Computed work function and density of states near the Fermi level of films that contain platinum

The table below lists work function and density of states near the Fermi level for 13 films that contain platinum, all calculated with PBEsol in GPAW.

```
crystal,crystal structure,film,work function (eV),DOS within 0.2 eV of the Fermi level (states/eV per atom)
PtRh(10-10),R-3m,5.5 Å,5.3,1.83
Pd2Pt3(001),C2/m,8.7 Å,5.0,1.75
Ni4Pt(100),C2/m,10.8 Å,4.9,1.65
PtIr(010),Pmmn,5.8 Å,5.6,1.53
VPt3(100),I4/mmm,3.8 Å,5.4,1.22
FeCo2Pt(110),Pmmm,4.2 Å,5.2,1.02
CoPtSeO(11-20),R3m,4.6 Å,5.0,0.99
TaPtSi2(100),Pmn2_1,3.5 Å,4.5,0.85
CuPtSn2(010),Pnnm,10.5 Å,4.5,0.56
PtGe(100),Pnma,8.6 Å,4.9,0.45
PdPtSi2(010),Pmc2_1,18.0 Å,4.8,0.42
PtGe4(001),P4/nbm,9.7 Å,4.6,0.36
Ni2Pd3PtSi3(010),Amm2,15.9 Å,4.8,0.29
```

As a rule, crystals with a higher density of states near the Fermi level here also have a larger work function, though not every pair follows it. The tendency does not hold for Pd2Pt3(001) and VPt3(100). The density of states near the Fermi level is 1.75 states/eV per atom for Pd2Pt3(001) and 1.22 states/eV per atom for VPt3(100), while the work function is 5.0 eV and 5.4 eV respectively, so the work function of Pd2Pt3(001) is smaller. FeCo2Pt(110) and Ni4Pt(100) form one more exception. Although Ni4Pt(100) has the higher density of states near the Fermi level (1.65 states/eV per atom, compared with 1.02 states/eV per atom for FeCo2Pt(110)), the work function of Ni4Pt(100) is smaller, at 4.9 eV against 5.2 eV. The highest density of states near the Fermi level in the table belongs to PtRh(10-10) (1.83 states/eV per atom), the lowest to Ni2Pd3PtSi3(010) (0.29 states/eV per atom).